### Data for point defects in crystals that contain strontium: distance to the site's neighbours, maximum atomic spin moment and maximum gap near the Fermi level

The table lists the distance to the site's neighbours, maximum atomic spin moment and maximum gap near the Fermi level of 7 point defects in crystals that contain strontium, calculated with r2SCAN+D3(BJ)-ATM in the unnamed code.

```
crystal    crystal structure                      defect  mean distance to neighbours (Å)  max. spin moment of an atom (μB)  max. gap near the Fermi level (eV)
Sr3Al2O6              I4/mmm   P-doped, cell of 44 atoms                           2.2294                               0.4                                 1.2
SrCu2SiS4              I-42m  In-doped, cell of 32 atoms                           2.4098                               0.1                                 1.4
SrTiO3      cubic perovskite   N-doped, cell of 40 atoms                           1.9659                               0.5                                 1.4
SrBi2O6                P-31m  Ge-doped, cell of 27 atoms                           1.9006                               0.2                                 1.6
Sr2ZnMoO6               I4/m  Ta-doped, cell of 40 atoms                           1.9741                               0.1                                 2.4
SrMoO4                I4_1/a  Ti-doped, cell of 24 atoms                           1.8341                               0.7                                 3.0
Sr3V2O8                 R-3m  Lu-doped, cell of 26 atoms                           2.6272                               0.7                                 3.5
```

The distance to the site's neighbours ranges from 1.8341 Å for Ti-doped SrMoO4 to 2.6272 Å for Lu-doped Sr3V2O8. Sorting by distance to the site's neighbours does not bring the values of maximum atomic spin moment into any recognizable order. N-doped SrTiO3 and Ta-doped Sr2ZnMoO6 have almost the same distance to the site's neighbours (1.9659 Å and 1.9741 Å) but clearly different maximum atomic spin moment (0.5 μB and 0.1 μB).